The table below lists the gap between filled and empty levels and defect formation energy of 11 point defects in crystals that contain nitrogen, calculated with PBEsol in Quantum ESPRESSO.

```
crystal      crystal structure                                                                 defect  gap between filled and empty levels (eV)  defect formation energy (eV)
AlGa5N6                     Cm                             Ga vacancy (site 4 of 5), cell of 35 atoms                                      0.02                           7.6
Si3Ge3N8                   P-6                      Si-on-N antisite (next to 3 Si), cell of 28 atoms                                      0.00                           7.3
GaAlN2                    C222  Al vacancy, −1.5% biaxial strain in the (110) plane, cell of 31 atoms                                      0.46                           9.4
Ge2SiN4                     Cc                             Ge vacancy (site 2 of 2), cell of 27 atoms                                      0.00                           8.3
Sr6BiSbN2                Fm-3m                                      Kr interstitial, cell of 31 atoms                                      0.00                           4.2
GaAl3N4                  Pm-3m                                    Ga-on-Al antisite, cell of 32 atoms                                      1.77                           2.5
Hf5GeN8                     Pm                              N vacancy (site 4 of 8), cell of 27 atoms                                      0.00                           1.0
LiH2N                      I-4                            Li vacancy (13-fold site), cell of 31 atoms                                      0.12                           3.5
Sc3AlN4                   R-3m                                    Sc-on-Al antisite, cell of 32 atoms                                      0.00                          -1.3
Al2Ga9InN12                 Cm                      Al-on-Ga antisite (site 4 of 6), cell of 24 atoms                                      2.09                          -1.7
AlInBN3                     Cm                      In-on-Al antisite (site 1 of 2), cell of 36 atoms                                      0.82                           3.7
```

No clear relation between gap between filled and empty levels and defect formation energy can be seen in this table. Averaged over the 4 crystals that contain gallium, the gap between filled and empty levels is 1.08 eV. The average for the other crystals is 0.13 eV.

Only neutral defects are treated, and the pure elements serve as the reservoir for exchanged atoms.